Band gap, work function, surface energy and mean nearest-neighbour distance of films that contain indium: calculated values

In the table that follows, 17 films that contain indium are listed together with their band gap, work function, surface energy and mean nearest-neighbour distance. These values were not measured but calculated, with PBEsol in GPAW.

| crystal | crystal structure | film | band gap (eV) | work function (eV) | surface energy (J/m²) | mean nearest-neighbour distance (Å) |
|---|---|---|---|---|---|---|
| InBi(100) | P4/nmm | 9.8 Å | 0.00 | 4.056 | 0.49 | 3.10 |
| ScIn3(111) | Cu3Au type | 10.3 Å | 0.00 | 4.157 | 0.74 | 3.06 |
| InCd3(010) | Immm | 11.1 Å | 0.00 | 3.846 | 0.34 | 2.91 |
| GaIn4Te5(100) | C2/m | 12.4 Å | 0.00 | 4.328 | 0.41 | 2.94 |
| InMo3Te3(0001) | P6_3/m | 11.4 Å | 0.00 | 4.559 | 0.92 | 2.77 |
| Li3GaIn(11-20) | R3m | 6.8 Å | 0.00 | 3.913 | 0.79 | 2.73 |
| GaInTe2(11-20) | R-3m | 6.3 Å | 0.00 | 4.407 | 0.42 | 2.81 |
| KIn3(110) | Fm-3m | 8.0 Å | 0.00 | 2.968 | 0.29 | 3.23 |
| InFe2Sb(100) | P2_1 | 5.0 Å | 0.00 | 4.312 | 0.73 | 2.47 |
| Al5InN6(010) | C2/m | 4.4 Å | 0.00 | 4.457 | 3.65 | 2.03 |
| InP(110) | rock salt | 5.8 Å | 0.00 | 4.697 | 0.88 | 2.68 |
| AlInCu(110) | Fmmm | 6.6 Å | 0.00 | 4.259 | 0.97 | 2.57 |
| InS(010) | Pnnm | 21.3 Å | 0.00 | 4.378 | 0.79 | 2.54 |
| InSn(010) | C2/m | 6.8 Å | 0.00 | 4.040 | 0.43 | 3.11 |
| In8CuAu(010) | C222 | 11.9 Å | 0.00 | 4.102 | 0.54 | 2.73 |
| Lu2InPd2(100) | P4/mbm | 7.5 Å | 0.00 | 3.458 | 1.49 | 2.79 |
| Al3InCu2(110) | Fmm2 | 4.3 Å | 0.00 | 4.517 | 1.12 | 2.51 |

The mean nearest-neighbour distance and the surface energy largely ran against each other: a larger mean nearest-neighbour distance usually came with a lower surface energy. One exception was Lu2InPd2(100): its mean nearest-neighbour distance was larger than that of InFe2Sb(100) (2.79 Å against 2.47 Å), yet its surface energy, 1.49 J/m², was higher than the 0.73 J/m² of InFe2Sb(100). Of all the crystals listed, KIn3(110) had the largest mean nearest-neighbour distance and Al5InN6(010) the smallest.